Recorded below are the density of states near the Fermi level, density and volume per atom of 13 crystals that contain zinc. Every value was calculated with PBE using CP2K 2026.2.

| crystal | structure | DOS within 0.2 eV of the Fermi level (states/eV per atom) | density (g/cm³) | volume per atom (Å³) |
|---|---|---|---|---|
| ZnAu3 | Cu3Au type | 0.330 | 15.94 | 17.090 |
| Ta3Nb3Zn4 | Amm2 | 0.916 | 10.75 | 16.724 |
| ZnPb | CsCl type | 0.471 | 9.04 | 25.036 |
| ZnAg | CsCl type | 0.252 | 8.81 | 16.322 |
| Zn2GaNi3 | P4/mmm | 0.468 | 8.45 | 12.328 |
| ZnCu | CsCl type | 0.252 | 8.15 | 13.139 |
| ZrZn2Ga | P4/mmm | 0.320 | 7.19 | 16.851 |
| Zr2Zn | I4/mmm | 1.087 | 6.63 | 20.683 |
| ZnCr4SiC2 | P-6m2 | 0.694 | 6.23 | 10.842 |
| ZnNi3Si | Pm-3m | 0.620 | 6.04 | 14.822 |
| Ca2ZnPt | Amm2 | 0.561 | 5.67 | 24.921 |
| Zn2SnPCl3 | P4/mmm | 0.166 | 4.01 | 22.883 |
| LiZnB2 | P-6m2 | 0.154 | 3.73 | 10.466 |

No crystal in the table exceeds ZnPb in volume per atom (25.036 Å³), and none falls below LiZnB2 (10.466 Å³). Whether the density of states near the Fermi level is high or low tells little about the volume per atom of these crystals. ZnPb and Zn2GaNi3 are close in density of states near the Fermi level, at 0.471 states/eV per atom and 0.468 states/eV per atom, yet distinctly apart in volume per atom, at 25.036 Å³ and 12.328 Å³.